Ionisation energy and minimum direct gap calculated for films with (10-10) faces

We consider 6 films with (10-10) faces. Their ionisation energy and minimum direct gap were calculated at the r2SCAN+D4 level with VASP 6.6.1 and are listed in the table. The crystal structures had been relaxed with PBEsol before these calculations.

| crystal | crystal structure | film | ionisation energy (eV) | minimum direct gap (eV) |
|---|---|---|---|---|
| C(10-10) | P6_3/mmc | 10.8 Å, H-capped | 2.97 | 2.5 |
| GaN(10-10) | wurtzite | 5.5 Å | 5.94 | 2.3 |
| Sr2MgH6(10-10) | P-3m1 | 18.7 Å | 3.02 | 2.2 |
| CdTe(10-10) | wurtzite | 15.9 Å | 5.48 | 1.6 |
| HgTe(10-10) | wurtzite | 16.0 Å | 5.00 | 0.4 |
| Mg2ZnO3(10-10) | P-3m1 | 10.4 Å | 4.02 | 0.4 |

The minimum direct gap does not follow the ionisation energy in any evident way here.